This table covers 12 crystals that contain chlorine. Its columns show the maximum zone-centre phonon frequency without LO shift, minimum optical phonon frequency and formation energy. Each value is the result of a calculation with PBEsol, done in Quantum ESPRESSO.

```json
[
  {"crystal": "KS3Cl", "structure": "R3m", "max. phonon at Γ, no LO shift (cm⁻¹)": 527, "min. optical phonon at Γ (cm⁻¹)": -68, "formation energy (eV/atom)": -0.3788},
  {"crystal": "Li2Ag2BrCl3", "structure": "R3m", "max. phonon at Γ, no LO shift (cm⁻¹)": 347, "min. optical phonon at Γ (cm⁻¹)": 36, "formation energy (eV/atom)": -1.1004},
  {"crystal": "CsAgCl2", "structure": "Cmcm", "max. phonon at Γ, no LO shift (cm⁻¹)": 224, "min. optical phonon at Γ (cm⁻¹)": 31, "formation energy (eV/atom)": -1.2602},
  {"crystal": "Cs2PtCl4", "structure": "P4/mmm", "max. phonon at Γ, no LO shift (cm⁻¹)": 330, "min. optical phonon at Γ (cm⁻¹)": 53, "formation energy (eV/atom)": -1.4331},
  {"crystal": "Rb3Sb2Cl9", "structure": "P321", "max. phonon at Γ, no LO shift (cm⁻¹)": 296, "min. optical phonon at Γ (cm⁻¹)": -32, "formation energy (eV/atom)": -1.4371},
  {"crystal": "Cs4ZnCl6", "structure": "Im-3m", "max. phonon at Γ, no LO shift (cm⁻¹)": 204, "min. optical phonon at Γ (cm⁻¹)": 36, "formation energy (eV/atom)": -1.7740},
  {"crystal": "Na3BrCl2", "structure": "P-3m1", "max. phonon at Γ, no LO shift (cm⁻¹)": 228, "min. optical phonon at Γ (cm⁻¹)": 73, "formation energy (eV/atom)": -1.7878},
  {"crystal": "CsRbICl", "structure": "P4mm", "max. phonon at Γ, no LO shift (cm⁻¹)": 93, "min. optical phonon at Γ (cm⁻¹)": 24, "formation energy (eV/atom)": -1.8148},
  {"crystal": "Li6BrClO2", "structure": "P4/mmm", "max. phonon at Γ, no LO shift (cm⁻¹)": 566, "min. optical phonon at Γ (cm⁻¹)": 112, "formation energy (eV/atom)": -1.8274},
  {"crystal": "K2BrCl", "structure": "P4/mmm", "max. phonon at Γ, no LO shift (cm⁻¹)": 145, "min. optical phonon at Γ (cm⁻¹)": 49, "formation energy (eV/atom)": -1.8738},
  {"crystal": "Li3Cl2F", "structure": "I4/mmm", "max. phonon at Γ, no LO shift (cm⁻¹)": 521, "min. optical phonon at Γ (cm⁻¹)": -220, "formation energy (eV/atom)": -2.1591},
  {"crystal": "CsSrCl3", "structure": "Cmcm", "max. phonon at Γ, no LO shift (cm⁻¹)": 225, "min. optical phonon at Γ (cm⁻¹)": 37, "formation energy (eV/atom)": -2.3622}
]
```

In this set, the formation energy does not track the maximum zone-centre phonon frequency without LO shift. The two seem unrelated. KS3Cl and Li3Cl2F have nearly the same maximum zone-centre phonon frequency without LO shift, 527 cm⁻¹ and 521 cm⁻¹. Their formation energy differs clearly, though: −0.3788 eV/atom against −2.1591 eV/atom. In the table, a negative phonon frequency stands for an imaginary one. An imaginary frequency means the structure is not stable in this form.